Computed mean nearest-neighbour distance and refractive index for a set of crystals that contain chlorine

Listed below are 13 crystals that contain chlorine with their mean nearest-neighbour distance and refractive index, calculated in VASP at the PBE level.

```
crystal,structure,mean nearest-neighbour distance (Å),long-wavelength refractive index
BaSrCl2F2,Imma,2.768,1.702
CdHSeCl,P6_3mc,2.142,2.037
Sr2Bi2BrClO4,Amm2,2.510,2.050
Cs2ScAgCl6,Fm-3m,2.787,1.833
TlClO4,F-43m,1.768,1.585
KTlCl2,P4/mmm,3.223,1.800
CsRbSnCl6,F-43m,2.758,1.647
NaAgCl2,P4/mmm,2.812,1.926
Cs3KCl4,Pm-3m,3.474,1.530
Cs2PbCl6,Fm-3m,2.853,1.720
BaTeCNCl,P2_1/m,2.084,1.961
CaHClO,P6_3mc,1.759,1.692
TlCl,zinc blende,3.118,1.700
```

Ordering the crystals by mean nearest-neighbour distance gives no recognisable order in the refractive index. In the table, the mean nearest-neighbour distance of Cs3KCl4 (3.474 Å) is the largest, and that of CaHClO (1.759 Å) the smallest.